Effective hole mass and band gap of crystals that contain zinc

For 12 crystals that contain zinc, the table gives effective hole mass and band gap as calculated with PBE in GPAW 26.7.0. Relaxation of the structures was done separately, with PBEsol. The mean atomic mass is not a calculated result but follows from the formula.

```
crystal      structure  hole mass (mₑ)  band gap (eV)  mean atomic mass (u)
ZnCd3Sn2O8          Pm           2.820            0.6                 54.86
ZnCdGeO4          Imma           1.093            0.8                 44.92
Sc4ZnCdO8        F-43m           0.949            3.1                 34.69
MgZn2CdS4           Pm           0.485            2.0                 49.46
MgZnCd2O4         P3m1           0.351            0.4                 47.31
MgZn2Se3          Imm2           0.319            1.7                 65.33
Zn4Te3Se         P-43m           0.196            1.1                 90.41
ZnCdHg2S4           Pm           0.184            0.4                 88.40
Zn2Cd2Te3Se         C2           0.179            0.9                102.17
Zn5HgTe4Se2       P3m1           0.169            0.4                 99.65
MgZnHg2Te4        Pmm2           0.114            0.4                125.16
Zn2HgTe2Se        Imm2           0.090            0.3                110.92
```

The effective hole mass is largest for ZnCd3Sn2O8 and smallest for Zn2HgTe2Se, at 2.820 mₑ and 0.090 mₑ. In most cases, the crystals with the larger effective hole mass have the lower mean atomic mass.

Against this tendency, ZnCd3Sn2O8 has a larger effective hole mass than Sc4ZnCdO8 (2.820 mₑ against 0.949 mₑ) and yet a higher mean atomic mass (54.86 u against 34.69 u). The 4 crystals that contain oxygen have a mean effective hole mass of 1.303 mₑ, the others one of 0.217 mₑ.

Band gaps calculated with PBE are usually smaller than measured ones.